The table below lists the maximum shift of a host atom, defect formation energy and outward shift of the neighbours of 15 point defects in crystals that contain silicon, all of which were calculated with PET-OMat-S+D3(BJ) in UPET 0.3.1.

| crystal | crystal structure | defect | max. shift of a host atom (Å) | defect formation energy (eV) | mean outward shift of neighbours (Å) |
|---|---|---|---|---|---|
| ZnAl6SiN8 | Pm | Al vacancy (site 1 of 4), cell of 31 atoms | 0.21 | 9.47 | 0.17 |
| Si5SnC6 | P3m1 | Si vacancy (site 3 of 5), cell of 47 atoms | 0.20 | 7.06 | 0.19 |
| CrSiTe3 | – | Cr-on-Si antisite, sheet, cell of 30 atoms | 0.56 | 1.27 | −0.09 |
| SiGeSn2O8 | P2/m | Si-on-Ge antisite, cell of 48 atoms | 0.09 | −2.52 | −0.09 |
| Si5GeN8 | Pm | Si vacancy (site 1 of 5), cell of 27 atoms | 0.23 | 11.50 | 0.11 |
| Ge2SiN4 | I-42d | Si vacancy, cell of 27 atoms | 0.15 | 10.46 | 0.07 |
| Si4PbC5 | R3m | Si vacancy (site 2 of 4), cell of 29 atoms | 0.30 | 7.04 | 0.26 |
| Si2GeN4 | Pm | Si vacancy (site 4 of 4), cell of 27 atoms | 0.22 | 11.40 | 0.07 |
| SiGeO4 | I4_1md | Ge vacancy, cell of 47 atoms | 0.13 | 11.48 | 0.05 |
| Si3SnC4 | P3m1 | Si vacancy (site 2 of 3), −1.5% biaxial strain in the (0001) plane, cell of 31 atoms | 0.23 | 7.25 | 0.12 |
| SiSnC2 | P6_3mc | Sn vacancy, cell of 31 atoms | 0.16 | 5.45 | 0.05 |
| V6PtSi | Pm-3 | Si vacancy, cell of 31 atoms | 0.04 | 5.21 | 0.02 |
| Si3Ge3N8 | P-6 | N vacancy (next to 3 Si), cell of 27 atoms | 0.07 | 4.75 | −0.06 |
| SiGeSnN4 | P2_1/m | Si-on-Ge antisite, cell of 28 atoms | 0.10 | −2.34 | −0.09 |
| ZrPtSi | Pnma | Pt-on-Zr antisite, cell of 24 atoms | 0.07 | 2.53 | −0.02 |

The outward shift of the neighbours and the defect formation energy broadly rise together: crystals whose outward shift of the neighbours is larger usually also have a higher defect formation energy. Not all crystals follow the trend, as the Si vacancy in Si4PbC5 and the Ge vacancy in SiGeO4 show. The outward shift of the neighbours is larger for the Si vacancy in Si4PbC5 (0.26 Å versus 0.05 Å), but the defect formation energy of the Si vacancy in Si4PbC5, 7.04 eV, is lower than that of the Ge vacancy in SiGeO4, 11.48 eV. Splitting the table into the 5 crystals that contain tin and the rest, we obtain mean defect formation energy values of 2.98 eV and 7.51 eV, respectively. The defects are neutral, and their energies refer to atoms exchanged with the pure elements.